# Data on zirconium-doped crystals: density of states near the Fermi level, distance to the site's neighbours and change in volume per atom

This table gives density of states near the Fermi level, distance to the site's neighbours and change in volume per atom for 12 zirconium-doped crystals. They were computed in the unnamed code at the r2SCAN+rVV10 level.

| crystal | crystal structure | defect | DOS within 0.4 eV of the Fermi level (states/eV per atom) | mean distance to neighbours (Å) | change in volume (%) |
|---|---|---|---|---|---|
| Ti7TaC4 | R3m | Zr-doped, cell of 48 atoms | 0.5 | 2.2433 | 0.959 |
| FeNi3 | Cu3Au type | Zr-doped, cell of 32 atoms | 0.6 | 2.5744 | 2.570 |
| CoPtO2 | R-3m | Zr-doped, cell of 28 atoms | 0.3 | 2.0620 | 2.335 |
| Nb2Ni | I4/mcm | Zr-doped, cell of 24 atoms | 1.0 | 3.0128 | 0.938 |
| NiSi2 | fluorite | Zr-doped, cell of 24 atoms | 0.4 | 2.6244 | 6.155 |
| Sc4InN3 | P6_3/mmc | Zr-doped, cell of 48 atoms | 0.2 | 2.1785 | 0.144 |
| Ti2Pd | I4/mmm | Zr-doped, cell of 27 atoms | 0.7 | 2.9745 | 1.482 |
| Ti3AlC2 | P6_3/mmc | Zr-doped, cell of 48 atoms | 0.3 | 2.1946 | 1.112 |
| AuSn | NiAs type | Zr-doped, cell of 32 atoms | 0.4 | 2.8280 | -0.251 |
| CaAl2Ni3 | P6/mmm | Zr-doped, cell of 36 atoms | 0.5 | 3.0707 | -1.425 |
| Ta5NbN6 | Cm | Zr-doped, cell of 24 atoms | 0.1 | 2.2179 | 1.185 |
| V7Co | Im-3m | Zr-doped, cell of 32 atoms | 1.2 | 2.6347 | 1.952 |

A higher density of states near the Fermi level is, as a rule, accompanied by a larger distance to the site's neighbours. Zr-doped V7Co and Zr-doped CaAl2Ni3 go against this tendency. The density of states near the Fermi level of Zr-doped V7Co is higher (1.2 states/eV per atom against 0.5 states/eV per atom), yet its distance to the site's neighbours is smaller: 2.6347 Å against 3.0707 Å. Zr-doped FeNi3 and Zr-doped AuSn also break the tendency: Zr-doped FeNi3 has the higher density of states near the Fermi level (0.6 states/eV per atom against 0.4 states/eV per atom), yet its distance to the site's neighbours is smaller (2.5744 Å against 2.8280 Å). The density of states near the Fermi level is highest for Zr-doped V7Co (1.2 states/eV per atom) and lowest for Zr-doped Ta5NbN6 (0.1 states/eV per atom).